Table 1 gives calculated values of change in volume per atom and distance to the site's neighbours for 8 point defects in crystals that contain magnesium. The calculations used r2SCAN and were run in VASP.

```
crystal      crystal structure                      defect  change in volume (%)  mean distance to neighbours (Å)
Mg3BN3                  P4/mmm   P-doped, cell of 56 atoms                 3.730                           2.3636
MgHg2Te2S                 P3m1  Sb-doped, cell of 24 atoms                 3.680                           2.5036
Mg3Zn2CdO6                P3m1  In-doped, cell of 36 atoms                 2.363                           2.1103
Mg2Cd2Te3Se                 Cm                    12.5% In                 0.974                           2.9147
Mg2CdSe2S               Cmc2_1                    8.33% As                 0.263                           2.6250
MgSn2Pb3Se6               P3m1                    11.1% Sb                -0.344                           2.9533
Mg2Ge             antifluorite  Ga-doped, cell of 24 atoms                -0.540                           2.7212
Mg2Pb             antifluorite                      25% Al                -1.902                           2.8591
```

At 2.9533 Å, the distance to the site's neighbours of MgSn2Pb3Se6 with 11.1% Sb is the largest in the set. At 2.1103 Å, that of In-doped Mg3Zn2CdO6 is the smallest. Crystals with a larger distance to the site's neighbours tend to have a smaller change in volume per atom. A counterexample is found in Mg2Cd2Te3Se with 12.5% In and Ga-doped Mg2Ge. With 2.9147 Å against 2.7212 Å, Mg2Cd2Te3Se with 12.5% In has the larger distance to the site's neighbours. With 0.974 % against -0.540 %, its change in volume per atom is still larger than that of Ga-doped Mg2Ge. The mean distance to the site's neighbours is 2.8310 Å over the 3 crystals that contain selenium. Over all other crystals it is 2.5116 Å.